Band gap, density and volume per atom of crystals that contain oxygen: calculated values

Please find below the band gap, density and volume per atom of 8 crystals that contain oxygen, which I calculated with PBEsol in Quantum ESPRESSO. The mean atomic mass is simply derived from the formula and is not a calculated result.

| crystal | mean atomic mass (u) | band gap (eV) | density (g/cm³) | volume per atom (Å³) |
|---|---|---|---|---|
| Ca2ZrO4 (I4/mmm) | 33.6 | 3.0 | 3.93 | 14.20 |
| Al2NiO4 (spinel) | 25.2 | 0.0 | 4.46 | 9.40 |
| Zn2AlInO5 (P6_3/mmc) | 39.2 | 1.6 | 5.73 | 11.35 |
| GaFeO3 (cubic perovskite) | 34.7 | 0.0 | 5.80 | 9.94 |
| In3Cu5O4 (C2) | 60.5 | 0.0 | 6.38 | 15.75 |
| LiHfTiBiO6 (F-43m) | 53.8 | 1.3 | 7.27 | 12.29 |
| Bi2O3 (P-4b2) | 93.2 | 0.3 | 8.46 | 18.29 |
| Ru2CO (P-6m2) | 57.5 | 0.0 | 9.55 | 10.00 |

Of the crystals in the table, Ru2CO has the highest density, at 9.55 g/cm³, and Ca2ZrO4 has the lowest density, at 3.93 g/cm³. The density and the mean atomic mass tend to rise together: crystals with a higher density mostly show a higher mean atomic mass.

An exception can be seen in Al2NiO4, whose density (4.46 g/cm³) is higher than that of Ca2ZrO4 (3.93 g/cm³), while its mean atomic mass (25.2 u) is lower than that of Ca2ZrO4 (33.6 u). Ca2ZrO4 is less dense than Al2NiO4 even though its atoms are heavier. The reason is that they take up more room, with a volume per atom of 14.20 Å³ against 9.40 Å³.